Table of density of states near the Fermi level and work function for films with (001) faces

This table gives the density of states near the Fermi level and work function of 20 films with (001) faces. The values come from PBEsol calculations run in Quantum ESPRESSO.

```
crystal          crystal structure                     film  DOS within 0.2 eV of the Fermi level (states/eV per atom)  work function (eV)
Rh(001)                          –   9 Å, Rh at the surface                                                       1.52                5.22
TiRu2SiGe2(001)                  –  12 Å, Si at the surface                                                       0.48                5.01
Fe(001)                        fcc                    3.4 Å                                                       0.85                4.87
Ru(001)                        fcc                    3.8 Å                                                       1.90                4.86
Ni3Pd2As10(001)                  –   9 Å, Pd at the surface                                                       0.50                4.86
WMo2Si6(001)                     –  10 Å, Mo at the surface                                                       0.49                4.85
Al4Ni3(001)                   C2/m                    9.0 Å                                                       0.56                4.53
TiSi2(001)                       –   7 Å, Si at the surface                                                       0.45                4.49
Co4Ru(001)                    C2/m                   10.5 Å                                                       1.46                4.38
Ag(001)                          –   8 Å, Ag at the surface                                                       0.29                4.35
Hf2Au(001)                  I4/mmm                   11.6 Å                                                       1.40                4.13
TiSi(001)                     Pnma                   19.9 Å                                                       0.59                4.13
GaRu2Bi(001)                  P2_1                    5.1 Å                                                       0.66                4.08
ZrSi(001)                     Pnma                    5.3 Å                                                       1.02                4.04
In(001)                     I4/mmm                   18.0 Å                                                       0.49                4.02
TiSiGe(001)                   P2/c                    8.6 Å                                                       0.70                3.96
ScGe(001)                     Cmcm                    5.6 Å                                                       1.05                3.69
TaC(001)                         –   9 Å, Ta at the surface                                                       0.32                3.61
La(001)                        fcc                   10.2 Å                                                       1.98                2.80
BaSi(001)                     Cmcm                    4.1 Å                                                       1.14                2.23
```

The largest value of the density of states near the Fermi level is 1.98 states/eV per atom, for La(001). The smallest is 0.29 states/eV per atom, for Ag(001). No clear link between the density of states near the Fermi level and the work function appears in these data.